We calculated the longitudinal speed of sound and maximum zone-centre phonon frequency without LO shift for 18 crystals of space group P4/mmm and collected the results in the table below. The method was MACE-MPA-0, and the program was MACE.

| crystal | longitudinal speed of sound (km/s) | max. phonon at Γ, no LO shift (cm⁻¹) |
|---|---|---|
| Pb2TeS | 3.0 | 88 |
| Cs2AuBiI6 | 2.2 | 109 |
| NaAs | 4.3 | 184 |
| TiIr2W | 4.7 | 215 |
| NbCo2Rh | 6.3 | 223 |
| InAgO | 3.5 | 248 |
| HfAlCo2 | 5.3 | 327 |
| ZrGeN2 | 5.8 | 338 |
| TiNiSi4 | 7.5 | 344 |
| Al2CoCu | 6.5 | 346 |
| Al4CoPtRh2 | 5.8 | 351 |
| Al4CoNi2Pt | 5.9 | 352 |
| TiMoN2 | 7.3 | 424 |
| WSnO4 | 6.4 | 621 |
| HfTaC2 | 6.9 | 638 |
| HfCrC2 | 6.5 | 661 |
| ScPb2AsO6 | 5.3 | 678 |
| Sr3Ti2RuO9 | 7.2 | 689 |

Next we compared the maximum zone-centre phonon frequency without LO shift with the longitudinal speed of sound. Crystals with a higher maximum zone-centre phonon frequency without LO shift mostly had a higher longitudinal speed of sound as well, though not in every case. The trend did not hold for every pair. ScPb2AsO6 had the higher maximum zone-centre phonon frequency without LO shift (678 cm⁻¹ against 344 cm⁻¹), yet its longitudinal speed of sound (5.3 km/s) was lower than that of TiNiSi4 (7.5 km/s). Among the crystals, 4 contain titanium. Their mean longitudinal speed of sound was 6.7 km/s, while the others had a mean longitudinal speed of sound of 5.3 km/s. Looking down the longitudinal speed of sound column, we found the largest value for TiNiSi4 (7.5 km/s) and the smallest for Cs2AuBiI6 (2.2 km/s).

We should add that not every crystal in this list is known to be makeable. Calculations like ours do not show this, and some of the crystals exist only on paper.